Films with (110) faces: calculated ionisation energy, band gap and electron affinity

Calculations with optB88-vdW, run in CP2K, gave the ionisation energy, band gap and electron affinity of 9 films with (110) faces, which are listed in the table. Structural relaxation had been carried out earlier with PBE, and the relaxed structures were used as given.

```
crystal	crystal structure	film	ionisation energy (eV)	band gap (eV)	electron affinity (eV)
In2Ge2O7(110)	C2/m	16.0 Å	7.712	1.4	6.3
SiC(110)	zinc blende	10.9 Å, H-capped	5.339	2.1	3.3
NaS2(110)	I-42d	3.4 Å	5.143	2.2	2.9
GaAs(110)	zinc blende	16.3 Å	5.022	0.6	4.5
GeSn(110)	zinc blende	8.8 Å, H-capped	4.760	0.6	4.2
Li3Sb(110)	Fm-3m	13.9 Å	4.071	1.1	2.9
ScN(110)	rock salt	9.6 Å	3.740	0.5	3.2
K3GaP2(110)	C2/c	21.8 Å	3.590	1.0	2.6
BaSrO2(110)	P4/mmm	10.9 Å	3.355	1.9	1.5
```

On the whole, the electron affinity was larger where the ionisation energy was higher, although the tendency was not strict. The tendency did not hold for SiC(110) and GaAs(110). Although the ionisation energy of SiC(110) was higher (5.339 eV, compared with 5.022 eV), its electron affinity came out smaller (3.3 eV, compared with 4.5 eV). NaS2(110) and GeSn(110) were a further exception: NaS2(110) had the higher ionisation energy of the two (5.143 eV against 4.760 eV), yet its electron affinity was smaller than that of GeSn(110) (2.9 eV against 4.2 eV). The highest ionisation energy in the table was found for In2Ge2O7(110) (7.712 eV), the lowest ionisation energy for BaSrO2(110) (3.355 eV).